For 6 germanium-doped crystals that contain sulfur, the gap between filled and empty levels and substitution energy were calculated with r2SCAN. The program used was GPAW. The table below shows the results.

```
crystal  crystal structure                      defect  gap between filled and empty levels (eV)  substitution energy (eV)
Pb6SeS5               P2/m  Ge-doped, cell of 24 atoms                                     0.692                     1.136
CuBS2                I-42d  Ge-doped, cell of 32 atoms                                     0.000                     2.002
CuInS2               I-42d  Ge-doped, cell of 32 atoms                                     0.000                     2.704
ZnS            zinc blende  Ge-doped, cell of 32 atoms                                     1.710                     2.767
Al2CdS4                I-4  Ge-doped, cell of 35 atoms                                     0.342                     3.424
BeS            zinc blende  Ge-doped, cell of 54 atoms                                     0.000                     5.946
```

For these crystals, the gap between filled and empty levels and the substitution energy are not related in any obvious way.

Defect energies in this section are for neutral defects, with atoms exchanged with the pure elements.